## Mean nearest-neighbour distance, minimum direct gap and electron affinity in a set of films that contain tantalum

The following table contains calculated values: the mean nearest-neighbour distance, minimum direct gap and electron affinity of 13 films that contain tantalum, obtained with PBEsol in the unnamed plane-wave code.

```
crystal         crystal structure    film  mean nearest-neighbour distance (Å)  minimum direct gap (eV)  electron affinity (eV)
TaBO4(110)               I4_1/amd  13.2 Å                                 1.57                    3.369                    4.66
LaTaSi2O8(100)              I-4m2   3.4 Å                                 1.73                    1.867                    4.86
TaAlO4(010)                  Pbcn  11.3 Å                                 1.84                    3.427                    3.71
MgTa2O6(110)               Pmn2_1   8.9 Å                                 1.87                    3.040                    5.26
TaGaO4(010)                  P2/c  11.2 Å                                 1.90                    3.177                    4.38
ScZrTaO6(100)              P4_2nm   4.8 Å                                 1.91                    4.030                    3.77
Ta2O5(010)                   Cmmm  19.5 Å                                 1.93                    1.970                    4.70
ScTaO4(010)                  P2/c  17.0 Å                                 1.94                    4.076                    2.99
ScHfTaO6(100)              P4_2nm   7.2 Å                                 1.95                    3.458                    4.31
SrTa2O6(11-20)              P-31m   7.9 Å                                 1.97                    4.258                    3.32
NaTaO3(11-20)                 R3c  11.0 Å                                 1.98                    3.037                    3.51
Sr2TaGaO6(100)               I4/m   5.5 Å                                 1.98                    3.583                    1.59
TaInSe2S2(001)             P2_1/c   6.3 Å                                 2.41                    1.004                    4.87
```

A tendency can be seen in the table: a larger electron affinity mostly comes with a smaller minimum direct gap. TaBO4(110) and NaTaO3(11-20) form an exception: with electron affinity values of 4.66 eV and 3.51 eV, the minimum direct gap of TaBO4(110) (3.369 eV) is larger than that of NaTaO3(11-20) (3.037 eV). MgTa2O6(110) shows the largest electron affinity in the table (5.26 eV), while the smallest belongs to Sr2TaGaO6(100) (1.59 eV). TaBO4(110) and Ta2O5(010) have nearly the same electron affinity (4.66 eV and 4.70 eV) but clearly different minimum direct gaps: 3.369 eV and 1.970 eV.